**Formation energy, volume per atom and density for a set of crystals of space group I4/mmm that contain oxygen**

This section collects formation energy, volume per atom and density for 6 crystals of space group I4/mmm that contain oxygen. The values are results of PBE calculations carried out with Quantum ESPRESSO. Unlike the other columns, the mean atomic mass is taken from the formula and not from the calculations. Volumes from PBE tend to be slightly larger than measured, so the densities come out slightly too low.

```
crystal,formation energy (eV/atom),mean atomic mass (u),volume per atom (Å³),density (g/cm³)
V2O5,-2.118,25.98,15.6,2.8
Ba2SrCaZr4O12,-3.242,47.96,14.7,5.4
Sr2VO4,-2.763,41.45,13.3,5.2
Sc2SO2,-2.880,30.79,14.2,3.6
Sc2SeO2,-2.872,40.18,15.0,4.4
Sc2TeO2,-2.732,49.90,16.4,5.0
```

The density and the mean atomic mass tend to rise together: a higher density usually comes with a higher mean atomic mass. Against this trend, Ba2SrCaZr4O12 has a higher density than Sc2TeO2 (5.4 g/cm³ versus 5.0 g/cm³), and still the mean atomic mass of Ba2SrCaZr4O12 is lower: 47.96 u against 49.90 u. Although the atoms of Sc2TeO2 are heavier than those of Ba2SrCaZr4O12, Sc2TeO2 is the less dense of the two. This follows from the volume per atom, which is 16.4 Å³ for Sc2TeO2 and 14.7 Å³ for Ba2SrCaZr4O12. Since density is mean atomic mass over volume per atom, the larger volume outweighs the heavier atoms. The density ranges from 2.8 g/cm³ for V2O5 to 5.4 g/cm³ for Ba2SrCaZr4O12.